The Poisson's ratio, shear modulus and volume per atom listed here for 10 crystals of space group Pm that contain silicon are calculated values. We obtained them with PET-OMat-S in UPET.

| crystal | Poisson's ratio | shear modulus (GPa) | volume per atom (Å³) |
|---|---|---|---|
| V2Co3PtSi2 | 0.3645 | 50.7 | 12.492 |
| Ti2V2PdSi3 | 0.3312 | 57.9 | 14.699 |
| NiPd2PtSi4 | 0.3322 | 59.0 | 14.422 |
| Co3Mo3Si2Ge2 | 0.3458 | 64.5 | 14.136 |
| NiPt4Mo2Si5 | 0.3266 | 70.8 | 14.870 |
| SiGe5SnC5 | 0.2468 | 71.7 | 14.366 |
| Zr3Hf4IrSi8 | 0.2877 | 73.5 | 16.937 |
| Co2PdIrSi4 | 0.3013 | 80.8 | 13.179 |
| Ni2PtIrSi4 | 0.2962 | 83.9 | 13.530 |
| HfTi7Si7Ge | 0.2432 | 88.9 | 15.400 |

- Of the crystals listed, V2Co3PtSi2 has the highest Poisson's ratio (0.3645) and HfTi7Si7Ge the lowest (0.2432).
- As a rule, the shear modulus is lower where the Poisson's ratio is higher. This is a tendency, not a strict law.
- Co3Mo3Si2Ge2 and Ti2V2PdSi3 go against this tendency. Co3Mo3Si2Ge2 has the higher Poisson's ratio of the two (0.3458 against 0.3312), yet its shear modulus (64.5 GPa) is higher than that of Ti2V2PdSi3 (57.9 GPa).
- Likewise, the Poisson's ratio of Co2PdIrSi4 (0.3013) is higher than the Poisson's ratio of SiGe5SnC5 (0.2468), whereas the shear modulus of Co2PdIrSi4 (80.8 GPa) is higher than that of SiGe5SnC5 (71.7 GPa).
- A nearly equal Poisson's ratio does not mean a similar shear modulus. SiGe5SnC5 has 0.2468 and 71.7 GPa, HfTi7Si7Ge has 0.2432 and 88.9 GPa.
- Averaging the Poisson's ratio over the 3 crystals that contain cobalt gives 0.3372. The same average over the other crystals gives 0.2948.